Below are 11 crystals with the zinc-blende structure. The columns give their lattice parameters a. These values come from PBE0 calculations in VASP. The mean atomic mass is not a calculated result. It follows from the formula.

```
crystal	mean atomic mass (u)	a (Å)
BN	12.4	3.5979
MgO	20.2	4.5588
HfN	96.2	4.8746
BeTe	68.3	5.6369
CdS	72.2	5.8906
HgS	116.3	5.9315
InAs	94.9	6.1001
HgSe	139.8	6.1921
CdTe	120.0	6.5618
HgTe	164.1	6.5751
SnSe	98.8	6.7287
```

Crystals with a higher mean atomic mass mostly have a larger lattice parameter a as well. This is a tendency, not a strict rule. An exception: HgSe has a mean atomic mass of 139.8 u, above the 98.8 u of SnSe. Its lattice parameter a, 6.1921 Å, is smaller than the 6.7287 Å of SnSe. The series HgS 5.9315 Å, HgSe 6.1921 Å, HgTe 6.5751 Å replaces one element by the next in its group. Each step raises the lattice parameter a.